The table below lists the substitution energy and maximum gap near the Fermi level of 16 point defects in crystals that contain aluminium, as calculated with PBE in the unnamed code.

| crystal | crystal structure | defect | substitution energy (eV) | max. gap near the Fermi level (eV) |
|---|---|---|---|---|
| Al6As3P2N | P31m | Sn-doped, cell of 36 atoms | 2.28 | 0.570 |
| Al4SbAs2P | P-42m | Se-doped, cell of 32 atoms | 0.46 | 0.575 |
| Al2In5AsP6 | Imm2 | Zn-doped, cell of 28 atoms | 1.33 | 0.726 |
| YSc3Al2N6 | C2 | Sn-doped, cell of 36 atoms | 3.29 | 0.882 |
| Al3AsP2 | P3m1 | Sb-doped, cell of 24 atoms | 1.10 | 0.941 |
| AlGa2In2P5 | I-4m2 | As-doped, cell of 50 atoms | 0.15 | 0.998 |
| AlGa4In3P8 | Pm | Zn-doped, cell of 32 atoms | 0.92 | 1.043 |
| Zn2Al3InO8 | Cm | Cu-doped, cell of 28 atoms | 2.52 | 1.168 |
| AlInP2 | P-4m2 | Ga-doped, cell of 32 atoms | 0.45 | 1.470 |
| InAlN2 | I-42d | Zr-doped, cell of 32 atoms | -2.20 | 1.470 |
| AlInO3 | P6_3/mmc | Ge-doped, cell of 30 atoms | 4.88 | 1.563 |
| Al2S3 | Cc | N-doped, cell of 30 atoms | 2.50 | 2.276 |
| Al5GaN6 | Cm | O-doped, cell of 36 atoms | -0.38 | 2.898 |
| AlN | zinc blende | Sc-doped, cell of 54 atoms | 0.26 | 3.301 |
| Al3BN4 | Cmc2_1 | Si-doped, cell of 64 atoms | 0.89 | 3.602 |
| Sc2AlGaO6 | R3 | Zr-doped, cell of 40 atoms | 2.48 | 4.254 |

At one end of the range lies Ge-doped AlInO3, whose substitution energy of 4.88 eV is the highest in the table. At the other end lies Zr-doped InAlN2, with -2.20 eV. For the crystals listed here, the substitution energy cannot be predicted from the maximum gap near the Fermi level in any clear way. Averaged over the 3 crystals that contain oxygen, the substitution energy comes to 3.29 eV, against 0.85 eV for the crystals that do not.

The defects considered carry no charge, and the atoms added or removed are exchanged with the pure elements.